# Crystals of space group Pa-3: density and mean nearest-neighbour distance

Table entries give the density and mean nearest-neighbour distance for 18 crystals of space group Pa-3. These values come from SevenNet-l3i5 calculations carried out in SevenNet. Mean atomic masses are taken from the formula of each crystal.

| crystal | density (g/cm³) | mean atomic mass (u) | mean nearest-neighbour distance (Å) |
|---|---|---|---|
| MgN2O6 | 2.17 | 16 | 1.357 |
| ZnN2O6 | 2.84 | 21 | 1.363 |
| MgF2 | 3.29 | 21 | 2.046 |
| AlHO2 | 3.62 | 15 | 1.383 |
| SnSe2O6 | 4.12 | 41 | 1.774 |
| MnS2 | 4.72 | 40 | 2.293 |
| SnTe2O6 | 4.77 | 52 | 1.919 |
| MoP2 | 4.96 | 53 | 2.341 |
| ZnO2 | 5.31 | 32 | 1.713 |
| RuS2 | 6.07 | 55 | 2.261 |
| GeN2 | 6.22 | 34 | 1.618 |
| PdSe2 | 7.13 | 88 | 2.500 |
| RuSe2 | 7.94 | 86 | 2.499 |
| RuTe2 | 8.75 | 119 | 2.676 |
| PtP2 | 8.96 | 86 | 2.267 |
| PtAs2 | 10.27 | 115 | 2.478 |
| TaO2 | 10.75 | 71 | 2.078 |
| PtBi2 | 12.80 | 204 | 2.820 |

In general, the density rises with the mean atomic mass, though not in every case. The tendency does not hold for SnSe2O6 and ZnO2. Of the two, SnSe2O6 has the higher mean atomic mass, at 41 u compared with 32 u. Its density, however, is lower: 4.12 g/cm³ compared with 5.31 g/cm³. Heavier atoms do not make SnSe2O6 denser than ZnO2. The atoms of SnSe2O6 occupy more room, 16.70 Å³ per atom compared with 10.14 Å³. Because density is mean atomic mass over volume per atom, the larger volume leads to the lower density. The density ranges from 2.17 g/cm³ for MgN2O6 to 12.80 g/cm³ for PtBi2.